The table lists the volume per atom and band gap of 10 crystals of space group I-4, which we calculate with PBE in VASP 6.6.1. The calculations do not produce the mean atomic mass, which follows from the chemical formula.

```
crystal    volume per atom (Å³)  band gap (eV)  mean atomic mass (u)
SiO2                      16.57          5.641                 20.03
ScTa2AlO8                 10.46          3.518                 46.82
ZrSi5N8                   10.72          3.274                 24.55
AlGaCdS4                  23.37          2.347                 48.19
AlGa4P5                   20.85          1.671                 46.07
Ti2VAlO8                   9.65          1.496                 25.14
AlInCdTe4                 35.21          1.242                109.23
WSnS4                     33.32          0.789                 71.80
MgSi2GeP4                 20.97          0.000                 34.63
ZrWS4                     26.91          0.000                 67.22
```

Crystals with a higher mean atomic mass tend to have a larger volume per atom as well, although the trend is not strict. Compared with SiO2, ScTa2AlO8 has a higher mean atomic mass (46.82 u against 20.03 u) but a smaller volume per atom (10.46 Å³ against 16.57 Å³), contrary to the trend. Averaged over the 3 crystals that contain oxygen, the volume per atom is 12.23 Å³, compared with 24.48 Å³ for the rest. Although the mean atomic mass of ScTa2AlO8 (46.82 u) is close to that of AlGa4P5 (46.07 u), the two differ clearly in volume per atom, with 10.46 Å³ and 20.85 Å³. Compared with measurement, band gaps from PBE are usually too small. Some of these crystals exist only on paper, and calculations of this kind do not tell whether the others can be made.